### Results for crystals of space group I4/mmm: formation energies

The table below lists the formation energies of 13 crystals of space group I4/mmm, which I calculated with PBE in VASP. One column differs from the others: the mean atomic mass is given by the formula, not by the calculations.

```
crystal       mean atomic mass (u)  formation energy (eV/atom)
Al4Ga                        35.53                        0.01
Zr3GeO8                      39.52                       -2.72
Ba2CuI2Cl4                   81.53                       -1.63
Ba2ZrTe4                    125.18                       -1.30
Lu4Sb2O                     137.06                       -1.33
AlCu2Ru2                     71.24                       -0.02
SmAl2Pd2                     83.43                       -0.75
Nd12InCd2Fe2                128.37                       -0.10
K2MgMn4Sn3                   67.84                        0.09
Zr3NbO8                      41.21                       -3.10
EuAl2Ga2                     69.07                       -0.43
Cu2Ir                       106.44                        0.14
TbMg4Al4Ni4                  46.07                       -0.29
```

At one end of the range in formation energy stands Cu2Ir with 0.14 eV/atom, at the other Zr3NbO8 with -3.10 eV/atom. If there is a connection between mean atomic mass and formation energy in these crystals, the table does not show it clearly. Splitting the table into the 3 crystals that contain oxygen and the rest, I find mean values of formation energy of -2.38 eV/atom and -0.43 eV/atom.

These calculations do not tell me whether all of these crystals can be made, and some of them exist only on paper.